**Elastic constant C11, elastic constant C13, bulk modulus and elastic constant C33 in crystals of two elements**

This table gives calculated elastic constant C11, elastic constant C13, bulk modulus and elastic constant C33 of 13 crystals of two elements. The calculations were done with PBEsol in the unnamed code.

<table>
<tr><th>crystal</th><th>C11 (GPa)</th><th>C13 (GPa)</th><th>bulk modulus (GPa)</th><th>C33 (GPa)</th></tr>
<tr><td>Cr2Te3 (R-3)</td><td>92.1</td><td>33.32</td><td>49.68</td><td>70.07</td></tr>
<tr><td>SiGe11 (P3m1)</td><td>138.1</td><td>27.32</td><td>69.38</td><td>159.45</td></tr>
<tr><td>Y4Se3 (R-3m)</td><td>124.3</td><td>57.66</td><td>72.79</td><td>112.50</td></tr>
<tr><td>ThAl3 (P6_3/mmc)</td><td>127.3</td><td>62.64</td><td>90.63</td><td>157.16</td></tr>
<tr><td>ZnF2 (rutile)</td><td>125.2</td><td>93.64</td><td>110.45</td><td>198.10</td></tr>
<tr><td>PdSe (P4_2/m)</td><td>144.6</td><td>90.63</td><td>111.42</td><td>168.40</td></tr>
<tr><td>IrPb (NiAs type)</td><td>171.4</td><td>131.40</td><td>146.39</td><td>245.29</td></tr>
<tr><td>Ta2Ga3 (P4/m)</td><td>232.2</td><td>144.58</td><td>160.01</td><td>199.00</td></tr>
<tr><td>TaV6 (I4/mmm)</td><td>288.0</td><td>156.03</td><td>197.74</td><td>282.34</td></tr>
<tr><td>Ti2O3 (R-3c)</td><td>354.1</td><td>174.49</td><td>233.49</td><td>333.28</td></tr>
<tr><td>CuIr3 (P-6m2)</td><td>575.6</td><td>193.78</td><td>314.86</td><td>495.51</td></tr>
<tr><td>TaN (NiAs type)</td><td>681.7</td><td>189.87</td><td>364.08</td><td>679.33</td></tr>
<tr><td>WN2 (P-6m2)</td><td>616.2</td><td>213.71</td><td>378.22</td><td>1019.34</td></tr>
</table>

Elastic constant C13 and bulk modulus mostly change together, with higher elastic constants C13 going along with higher bulk moduli. Compare Cr2Te3 and SiGe11. With 33.32 GPa, the elastic constant C13 of Cr2Te3 is higher than the 27.32 GPa of SiGe11, yet its bulk modulus, 49.68 GPa, is lower than 69.38 GPa.